Here are 9 films with (11-20) faces. For each I give the surface energy and mean nearest-neighbour distance as I calculated them at the PBE level with the unnamed code.

\begin{tabular}{lrrrr}
\hline
crystal & crystal structure & film & surface energy (J/m²) & mean nearest-neighbour distance (Å) \\
\hline
ZrHfCN(11-20) & R3m & 6.5 Å & 3.0 & 2.15 \\
HfVN2(11-20) & P-6m2 & 5.9 Å & 2.0 & 2.00 \\
Al2InN3(11-20) & P3m1 & 9.8 Å & 1.5 & 1.91 \\
Fe5Ni(11-20) & R-3m & 5.8 Å & 1.4 & 2.33 \\
TiAlO3(11-20) & R-3 & 9.9 Å & 1.3 & 1.87 \\
In2CO(11-20) & P3m1 & 5.6 Å & 0.9 & 2.16 \\
In4AuPt(11-20) & R-3m & 7.0 Å & 0.6 & 2.79 \\
GaInAs2(11-20) & R3m & 6.3 Å & 0.5 & 2.53 \\
KNaGe7(11-20) & P3m1 & 6.3 Å & 0.3 & 2.68 \\
\hline
\end{tabular}

- Where the mean nearest-neighbour distance is larger, the surface energy is mostly lower.
- An exception I noticed is ZrHfCN(11-20): its mean nearest-neighbour distance of 2.15 Å is above the 1.87 Å of TiAlO3(11-20), but its surface energy, 3.0 J/m², is higher than the 1.3 J/m² I get for TiAlO3(11-20).
- ZrHfCN(11-20) comes out on top in surface energy at 3.0 J/m², while KNaGe7(11-20) sits at the bottom with 0.3 J/m².
- The 3 crystals that contain nitrogen have a mean surface energy of 2.2 J/m². For the others it is 0.8 J/m².
- Although ZrHfCN(11-20) and In2CO(11-20) are about level in mean nearest-neighbour distance, at 2.15 Å and 2.16 Å, they are well apart in surface energy, at 3.0 J/m² and 0.9 J/m².